## Computed mean nearest-neighbour distance and surface energy across films with (110) faces that contain cobalt

For each of 8 films with (110) faces that contain cobalt, the mean nearest-neighbour distance and surface energy were calculated with CHGNet 0.3.0, using the chgnet package, and are entered in the table.

```
crystal       crystal structure   film  mean nearest-neighbour distance (Å)  surface energy (J/m²)
FeCo2Si(110)            Heusler  5.9 Å                               2.3664                   1.10
Co(110)                     fcc  7.4 Å                               2.3846                   1.70
Co2NiIr(110)               Pmmm  8.4 Å                               2.4716                   1.45
Al2CoNi(110)             P4/mmm  6.0 Å                               2.4493                   1.29
FeCo3(110)               P4/mmm  5.3 Å                               2.4411                   1.64
ZrGaCo2(110)            Heusler  6.3 Å                               2.5526                   1.19
Al3Co(110)               P4/mmm  7.8 Å                               2.5148                   0.90
TiCo2Sn(110)            Heusler  4.2 Å                               2.4093                   0.68
```

Between the mean nearest-neighbour distance and the surface energy there is no clear connection in this set.